For 7 crystals that contain silver, Young's modulus and transverse speed of sound were calculated with MACE-MPA-0 using MACE. The results are given below.

```
crystal             Young's modulus (GPa)  transverse speed of sound (km/s)
InAgO (P4/mmm)                         20                              0.94
AgAuBi2 (Immm)                         32                              1.00
InAg6Sn (P4/mmm)                       46                              1.33
CoCu3Ag (Imm2)                        121                              2.23
CoCu2Ag (Cmmm)                        129                              2.31
Hf4Al6AgAu (C2/m)                     206                              2.97
AlAgPt2Mo12 (P2/m)                    210                              2.64
```

The data show a tendency for a higher transverse speed of sound to go with a higher Young's modulus. Compare Hf4Al6AgAu (transverse speed of sound 2.97 km/s, Young's modulus 206 GPa) with AlAgPt2Mo12 (transverse speed of sound 2.64 km/s, Young's modulus 210 GPa). Here the crystal with the higher transverse speed of sound has the lower Young's modulus.